Survey of distance to the site's neighbours and change in volume per atom in bromine-doped crystals

For 16 bromine-doped crystals, the distance to the site's neighbours and change in volume per atom were calculated with PBEsol in the unnamed plane-wave code. The results follow.

```
crystal     crystal structure                      defect  mean distance to neighbours (Å)  change in volume (%)
ZnTe                   P6_422  Br-doped, cell of 24 atoms                            2.809                   0.4
ZnS               zinc blende  Br-doped, cell of 32 atoms                            2.633                   3.2
AlWO4                    C2/m  Br-doped, cell of 36 atoms                            2.350                   5.0
CdS                  wurtzite  Br-doped, cell of 48 atoms                            2.840                   1.7
HfC                 rock salt  Br-doped, cell of 32 atoms                            2.524                   3.7
RuO2                 P4_2/mnm  Br-doped, cell of 24 atoms                            2.288                   5.5
CuInS2                  P-4m2  Br-doped, cell of 32 atoms                            2.764                   2.7
Ba4Zr3O10              I4/mmm  Br-doped, cell of 34 atoms                            2.826                   4.2
Zn5Se2S3                  R3m  Br-doped, cell of 30 atoms                            2.652                   3.4
GaP               zinc blende  Br-doped, cell of 32 atoms                            2.736                   2.2
Ga2CdS4                   I-4  Br-doped, cell of 35 atoms                            2.648                   2.9
SiO2                    I-42d  Br-doped, cell of 24 atoms                            2.410                   7.6
Cd8Te3Se5                  Cm  Br-doped, cell of 32 atoms                            2.891                   1.9
Cd5Te2SeS2                R3m  Br-doped, cell of 30 atoms                            2.886                   0.5
Hf5Te4                   I4/m  Br-doped, cell of 27 atoms                            2.854                  -0.9
CdCu2GeS4              Pmn2_1  Br-doped, cell of 32 atoms                            2.626                   2.4
```

Crystals with a larger change in volume per atom tend to have a smaller distance to the site's neighbours. An exception is Br-doped Ba4Zr3O10. With a larger change in volume per atom than Br-doped CdCu2GeS4 (4.2 % and 2.4 %), it has the larger distance to the site's neighbours (2.826 Å and 2.626 Å).

Br-doped Cd8Te3Se5 and Br-doped ZnTe form a further exception. Although Br-doped Cd8Te3Se5 has a larger change in volume per atom (1.9 %, compared with 0.4 % for Br-doped ZnTe), its distance to the site's neighbours is larger: 2.891 Å, compared with 2.809 Å. Br-doped SiO2 shows the largest change in volume per atom of the set, 7.6 %, and Br-doped Hf5Te4 the smallest, -0.9 %. The 4 crystals that contain oxygen have a mean change in volume per atom of 5.6 %, against 2.0 % for the others.